The table lists the effective electron mass, band gap and effective hole mass of 8 crystals of two elements, all calculated with rSCAN in VASP 6.6.1. Before these calculations, the structures had been relaxed with PBE+D3(BJ).

```
crystal  structure  electron mass (mₑ)  band gap (eV)  hole mass (mₑ)
InSe         P-6m2                 0.1           0.70            0.18
InTe          C2/m                 0.1           0.35            0.19
InSe          C2/m                 0.2           0.86            0.29
InS           C2/m                 0.3           1.11            0.32
MoS2           R3m                 0.6           0.86            0.66
WSe2      P6_3/mmc                 0.5           0.97            0.78
SnO         Pmn2_1                 0.3           1.58            0.86
BiBr3        P-31m                 0.5           2.92            1.21
```

The largest band gap belongs to BiBr3, at 2.92 eV, and the smallest band gap to InTe, at 0.35 eV. Crystals with a larger effective hole mass tend to have a larger band gap as well, though not in every case. Compare InTe and InSe (P-6m2). The effective hole mass of InTe is larger (0.19 mₑ against 0.18 mₑ), but its band gap is smaller (0.35 eV against 0.70 eV). The series InS 1.11 eV, InSe (C2/m) 0.86 eV, InTe 0.35 eV shows the band gap falling at each step down the group. Split the table: the 4 crystals that contain indium average 0.76 eV in band gap, the remaining ones 1.58 eV.